Computed maximum gap near the Fermi level and distance to the site's neighbours for point defects in crystals that contain silicon

Using the unnamed code, I obtained the maximum gap near the Fermi level and distance to the site's neighbours of 10 point defects in crystals that contain silicon at the HSE06 level. These calculated values are listed in the table.

```
crystal   crystal structure                      defect  max. gap near the Fermi level (eV)  mean distance to neighbours (Å)
ZrSiO4               I4_1/a  Ge-doped, cell of 48 atoms                               5.998                             1.75
SiN2                   Pa-3   B-doped, cell of 48 atoms                               6.289                             1.85
SiC                  P6_3mc                     12.5% O                               0.704                             1.85
HfSiO4             I4_1/amd   W-doped, cell of 48 atoms                               3.432                             1.87
SiO2               P4_12_12   H-doped, cell of 48 atoms                               3.546                             1.87
Si2N2O               Cmc2_1                      25% Ru                               2.359                             1.91
Ba3SiO5              I4/mcm  Se-doped, cell of 36 atoms                               4.993                             2.24
Si6Ge3Sn               Imm2   P-doped, cell of 30 atoms                               0.203                             2.36
WSi2                 P6_222  Al-doped, cell of 27 atoms                               0.243                             2.63
Ca3SiO                 Imma   P-doped, cell of 40 atoms                               0.646                             3.35
```

Crystals with a larger distance to the site's neighbours tend to have a smaller maximum gap near the Fermi level, although the trend is not strict. An exception is Se-doped Ba3SiO5: its distance to the site's neighbours of 2.24 Å is larger than that of SiC with 12.5% O (1.85 Å), but its maximum gap near the Fermi level is larger, 4.993 eV compared with 0.704 eV. In this set, the distance to the site's neighbours is largest for P-doped Ca3SiO and smallest for Ge-doped ZrSiO4, at 3.35 Å and 1.75 Å respectively. I find a clear difference in maximum gap near the Fermi level between B-doped SiN2 and W-doped HfSiO4, 6.289 eV against 3.432 eV, even though their distances to the site's neighbours are close at 1.85 Å and 1.87 Å.